Results for crystals of space group R-3m that contain nitrogen: formation energy and mean nearest-neighbour distance

The table below lists the formation energy and mean nearest-neighbour distance of 15 crystals of space group R-3m that contain nitrogen, all calculated with PBE in VASP. Not all of these crystals are necessarily makeable, and calculations like these cannot settle that. Some exist only on paper.

| crystal | formation energy (eV/atom) | mean nearest-neighbour distance (Å) |
|---|---|---|
| Ge3Sn3N8 | 0.23 | 1.9990 |
| ZnSnN2 | 0.32 | 2.2488 |
| Sc7InN8 | −1.62 | 2.2645 |
| Sc8AlBN10 | −1.44 | 2.1862 |
| Sc2Hf2InN5 | −1.48 | 2.2698 |
| Y2Sc5N7 | −1.82 | 2.3101 |
| YGa3N4 | −0.32 | 2.2054 |
| Y3Sc4N7 | −1.79 | 2.3262 |
| Mo3N2 | −0.10 | 2.1557 |
| InAlN2 | −0.31 | 2.1578 |
| Y2ScInN4 | −1.24 | 2.3650 |
| Y6ScInN8 | −1.48 | 2.4083 |
| Lu3Sc2N5 | −1.88 | 2.3217 |
| TaMo3N4 | −0.25 | 2.1736 |
| Ge3N2 | 0.53 | 2.1994 |

If you sort by formation energy, Ge3N2 comes out on top with 0.53 eV/atom, while Lu3Sc2N5 sits at the bottom with −1.88 eV/atom. Looking at mean nearest-neighbour distance and formation energy side by side, most crystals with a larger mean nearest-neighbour distance show a lower formation energy. One exception is ZnSnN2. Its mean nearest-neighbour distance is larger than that of InAlN2 (2.2488 Å against 2.1578 Å), yet its formation energy is higher (0.32 eV/atom against −0.31 eV/atom). The 8 crystals that contain scandium have a mean formation energy of −1.59 eV/atom. The others average 0.01 eV/atom. Although Sc8AlBN10 and TaMo3N4 match closely in mean nearest-neighbour distance, at 2.1862 Å and 2.1736 Å, they differ clearly in formation energy, at −1.44 eV/atom and −0.25 eV/atom.